Point defects in crystals that contain iridium and their distance to the site's neighbours, change in volume per atom and density of states near the Fermi level

We calculated distance to the site's neighbours, change in volume per atom and density of states near the Fermi level for 10 point defects in crystals that contain iridium with r2SCAN, using VASP, and put the results in the table below.

| crystal | crystal structure | defect | mean distance to neighbours (Å) | change in volume (%) | DOS within 0.4 eV of the Fermi level (states/eV per atom) |
|---|---|---|---|---|---|
| Ir3WO8 | R-3 | 12.5% N | 1.9095 | 0.126 | 0.18 |
| Ti3Ir2W3 | Pmm2 | 16.7% Ta | 2.9187 | 0.891 | 0.65 |
| Ti2PtIrSi4 | Pm | 25% Sc | 2.6956 | 2.471 | 0.44 |
| PdPt2IrSi4 | Pm | 6.25% Ge | 2.6268 | 0.585 | 0.22 |
| PdIrSi2 | Pmm2 | 8.33% Ga | 2.7265 | 0.398 | 0.29 |
| IrO2 | Pa-3 | 6.25% P | 2.0471 | 3.749 | 0.59 |
| LaIrSi3 | I4mm | Al-doped, cell of 25 atoms | 2.6329 | 0.686 | 0.29 |
| IrRu | R-3m | Pt-doped, cell of 32 atoms | 2.7280 | 0.358 | 0.91 |
| TaIrO4 | Pmn2_1 | 25% Sb | 2.2318 | 2.625 | 0.27 |
| BaIr2B2 | I4/mmm | Cl-doped, cell of 25 atoms | 2.8570 | 4.267 | 0.28 |

If you try to line up change in volume per atom against distance to the site's neighbours here, no pattern really shows up. The range of change in volume per atom runs from 0.126 % for Ir3WO8 with 12.5% N up to 4.267 % for Cl-doped BaIr2B2.